### Computed values of outward shift of the neighbours, maximum shift of a host atom and defect formation energy for point defects in crystals that contain sodium

The following table gives 9 point defects in crystals that contain sodium together with their outward shift of the neighbours, maximum shift of a host atom and defect formation energy, as obtained from PET-OMat-S calculations run in UPET.

```
crystal     crystal structure                                             defect  mean outward shift of neighbours (Å)  max. shift of a host atom (Å)  defect formation energy (eV)
RbNaH2O2                   Pm                Na-on-Rb antisite, cell of 48 atoms                                −0.205                           1.18                          0.03
Na2LiGaAs2               Cmce  Li-on-Na antisite (site 2 of 2), cell of 24 atoms                                −0.021                           0.06                          0.05
Na3In                  I4/mmm                       In vacancy, cell of 31 atoms                                 0.074                           0.15                          0.13
NaLiHg                  P-6m2                Li-on-Hg antisite, cell of 36 atoms                                 0.065                           0.57                          0.64
Na3CuO2                  Ibam                       Cu vacancy, cell of 23 atoms                                 0.428                           0.43                          1.30
Na5Ag3O4               I4/mmm        Na vacancy (10-fold site), cell of 23 atoms                                 0.047                           0.11                          1.88
Na3P                 P6_3/mmc                        P vacancy, cell of 23 atoms                                 0.072                           0.27                          2.24
KNaNbSbO6               F-43m                Na-on-Nb antisite, cell of 40 atoms                                 0.105                           0.34                         11.31
KNaSb2O6                   R3         Sb vacancy (site 1 of 2), cell of 29 atoms                                 0.206                           0.80                         12.25
```

Of all the crystals in the table, the Cu vacancy in Na3CuO2 has the largest outward shift of the neighbours, at 0.428 Å, and the Na-on-Rb antisite in RbNaH2O2 the smallest outward shift of the neighbours, at −0.205 Å. As a rule, though not without exceptions, the crystals whose defect formation energy is higher also have a larger outward shift of the neighbours. One exception is worth pointing out: the Na vacancy in Na5Ag3O4 has a higher defect formation energy than the In vacancy in Na3In (1.88 eV against 0.13 eV), but its outward shift of the neighbours is smaller, 0.047 Å compared with 0.074 Å. The defects are taken as neutral. Their energies are given for atoms exchanged with the pure elements.